## Point defects in crystals that contain scandium: computed outward shift of the neighbours, maximum shift of a host atom and defect formation energy

The table lists 21 point defects in crystals that contain scandium. For each, it gives the outward shift of the neighbours, maximum shift of a host atom and defect formation energy. The values were calculated with MACE-MPA-0 in MACE 0.3.16.

```json
[
  {"crystal": "ScAgS2", "crystal structure": "R3m", "defect": "Sc vacancy, cell of 27 atoms", "mean outward shift of neighbours (Å)": 0.10, "max. shift of a host atom (Å)": 0.53, "defect formation energy (eV)": 6.8},
  {"crystal": "Sc2SeC", "crystal structure": "R3m", "defect": "Sc vacancy (7-fold site), cell of 27 atoms", "mean outward shift of neighbours (Å)": 0.49, "max. shift of a host atom (Å)": 0.49, "defect formation energy (eV)": 3.5},
  {"crystal": "Sc2GaInO6", "crystal structure": "R3", "defect": "Ga vacancy, cell of 39 atoms", "mean outward shift of neighbours (Å)": 0.24, "max. shift of a host atom (Å)": 0.27, "defect formation energy (eV)": 7.8},
  {"crystal": "ScAlIn2N4", "crystal structure": "Cmmm", "defect": "N vacancy (next to 1 Al, 4 In and 1 Sc), cell of 31 atoms", "mean outward shift of neighbours (Å)": 0.00, "max. shift of a host atom (Å)": 0.25, "defect formation energy (eV)": 1.7},
  {"crystal": "Sc3GaInN5", "crystal structure": "Cm", "defect": "Sc vacancy (site 3 of 3), cell of 29 atoms", "mean outward shift of neighbours (Å)": 0.16, "max. shift of a host atom (Å)": 0.21, "defect formation energy (eV)": 7.0},
  {"crystal": "ScGaIn2O6", "crystal structure": "R3", "defect": "In vacancy (site 2 of 2), cell of 39 atoms", "mean outward shift of neighbours (Å)": 0.16, "max. shift of a host atom (Å)": 0.21, "defect formation energy (eV)": 6.6},
  {"crystal": "YScAlN3", "crystal structure": "C2/m", "defect": "Sc vacancy (site 1 of 2), cell of 35 atoms", "mean outward shift of neighbours (Å)": 0.14, "max. shift of a host atom (Å)": 0.17, "defect formation energy (eV)": 6.2},
  {"crystal": "YScTa2O8", "crystal structure": "P2", "defect": "O vacancy (next to 1 Ta), cell of 23 atoms", "mean outward shift of neighbours (Å)": 0.11, "max. shift of a host atom (Å)": 0.16, "defect formation energy (eV)": 6.4},
  {"crystal": "Sc3AlN4", "crystal structure": "I4/mmm", "defect": "N vacancy (next to 1 Al and 5 Sc), cell of 31 atoms", "mean outward shift of neighbours (Å)": 0.08, "max. shift of a host atom (Å)": 0.15, "defect formation energy (eV)": 3.3},
  {"crystal": "Sc2InN3", "crystal structure": "P-3m1", "defect": "Sc vacancy, +3% biaxial strain in the (0001) plane, cell of 23 atoms", "mean outward shift of neighbours (Å)": 0.12, "max. shift of a host atom (Å)": 0.14, "defect formation energy (eV)": 7.1},
  {"crystal": "Sc4InN5", "crystal structure": "R-3m", "defect": "N vacancy (site 2 of 3), cell of 29 atoms", "mean outward shift of neighbours (Å)": 0.13, "max. shift of a host atom (Å)": 0.14, "defect formation energy (eV)": 3.6},
  {"crystal": "Sc4Te3Se3", "crystal structure": "–", "defect": "Te-on-Se antisite (6-fold site), sheet, cell of 20 atoms", "mean outward shift of neighbours (Å)": 0.08, "max. shift of a host atom (Å)": 0.13, "defect formation energy (eV)": 0.8},
  {"crystal": "ScAl", "crystal structure": "R-3m", "defect": "Sc-on-Al antisite, +4.5% biaxial strain in the (111) plane, cell of 32 atoms", "mean outward shift of neighbours (Å)": 0.09, "max. shift of a host atom (Å)": 0.12, "defect formation energy (eV)": 0.0},
  {"crystal": "ScAlInN3", "crystal structure": "P3m1", "defect": "In-on-Al antisite, cell of 24 atoms", "mean outward shift of neighbours (Å)": 0.10, "max. shift of a host atom (Å)": 0.11, "defect formation energy (eV)": 3.2},
  {"crystal": "Sc2GaIn2N5", "crystal structure": "R3m", "defect": "Ga-on-In antisite (site 2 of 2), cell of 30 atoms", "mean outward shift of neighbours (Å)": -0.11, "max. shift of a host atom (Å)": 0.11, "defect formation energy (eV)": -0.4},
  {"crystal": "ScVSi2S2", "crystal structure": "P4mm", "defect": "S vacancy (next to 4 Sc and 1 V), cell of 23 atoms", "mean outward shift of neighbours (Å)": 0.03, "max. shift of a host atom (Å)": 0.11, "defect formation energy (eV)": 2.7},
  {"crystal": "Sc2GeTe3Se", "crystal structure": "–", "defect": "Te vacancy (site 2 of 3), sheet, cell of 27 atoms", "mean outward shift of neighbours (Å)": 0.01, "max. shift of a host atom (Å)": 0.10, "defect formation energy (eV)": 3.2},
  {"crystal": "ScGa2InO6", "crystal structure": "P-3m1", "defect": "Sc-on-Ga antisite, cell of 30 atoms", "mean outward shift of neighbours (Å)": 0.08, "max. shift of a host atom (Å)": 0.10, "defect formation energy (eV)": -3.8},
  {"crystal": "ScTaMo4", "crystal structure": "F-43m", "defect": "Mo vacancy, cell of 23 atoms", "mean outward shift of neighbours (Å)": -0.06, "max. shift of a host atom (Å)": 0.07, "defect formation energy (eV)": 2.3},
  {"crystal": "ScTaZnRe", "crystal structure": "F-43m", "defect": "Zn-on-Sc antisite, cell of 32 atoms", "mean outward shift of neighbours (Å)": -0.04, "max. shift of a host atom (Å)": 0.07, "defect formation energy (eV)": 1.1},
  {"crystal": "LuScNi2Sb2", "crystal structure": "R3m", "defect": "Sc-on-Lu antisite, cell of 24 atoms", "mean outward shift of neighbours (Å)": -0.03, "max. shift of a host atom (Å)": 0.03, "defect formation energy (eV)": 0.0}
]
```

Of all the crystals, the Sc vacancy in Sc2SeC reached the largest outward shift of the neighbours: 0.49 Å. The Ga-on-In antisite in Sc2GaIn2N5 had the smallest outward shift of the neighbours: -0.11 Å. We saw a tendency in the table. Where the outward shift of the neighbours was larger, the defect formation energy was mostly higher too. The Sc-on-Ga antisite in ScGa2InO6 went against this. Its outward shift of the neighbours was larger than that of the Mo vacancy in ScTaMo4 (0.08 Å against -0.06 Å). Yet its defect formation energy was lower: -3.8 eV against 2.3 eV. The 3 crystals that contain selenium had a mean outward shift of the neighbours of 0.19 Å. The others averaged 0.07 Å.

The defects carried no charge. Their energies assumed atoms were exchanged with the pure elements.